**Effective hole mass and effective electron mass for a set of crystals that contain hafnium**

Shown below are 15 crystals that contain hafnium with their effective hole mass and effective electron mass. All values were calculated with LDA using GPAW 26.7.0. Structural relaxation was done beforehand with PBEsol, a different method from that of the calculations themselves. Some of the crystals considered here exist only on paper, and calculations like these do not show whether all of them can be made.

| crystal | structure | hole mass (mₑ) | electron mass (mₑ) |
|---|---|---|---|
| HfGeO4 | Cmmm | 1.65 | 0.339 |
| HfSiGeSnO8 | Imm2 | 1.59 | 0.304 |
| CaHfAl2O6 | Imm2 | 1.14 | 1.098 |
| HfSiGeSnO8 | Pm | 1.72 | 0.329 |
| ZrHfPb2O6 | I4mm | 0.56 | 0.319 |
| HfSiC2 | P6_3mc | 1.10 | 0.495 |
| Ba3HfTi2O9 | P-3m1 | 1.13 | 0.600 |
| HfGeSn2O8 | Pmmm | 1.74 | 0.246 |
| HfSnO4 | P-4m2 | 1.71 | 0.292 |
| HfSiSn2O8 | Immm | 1.61 | 0.302 |
| HfSiSn2O8 | Cmm2 | 1.64 | 0.319 |
| HfO2 | Pca2_1 | 1.91 | 1.828 |
| HfGeO4 | P2_1/c | 1.82 | 0.428 |
| HfTiPb2O6 | R3m | 0.59 | 1.080 |
| Hf2GeSnO8 | Cmmm | 1.72 | 0.340 |

There is no obvious connection here between the effective hole mass and the effective electron mass. Of the crystals listed, 6 contain germanium. Their mean effective hole mass is 1.71 mₑ, while that of the others is 1.27 mₑ.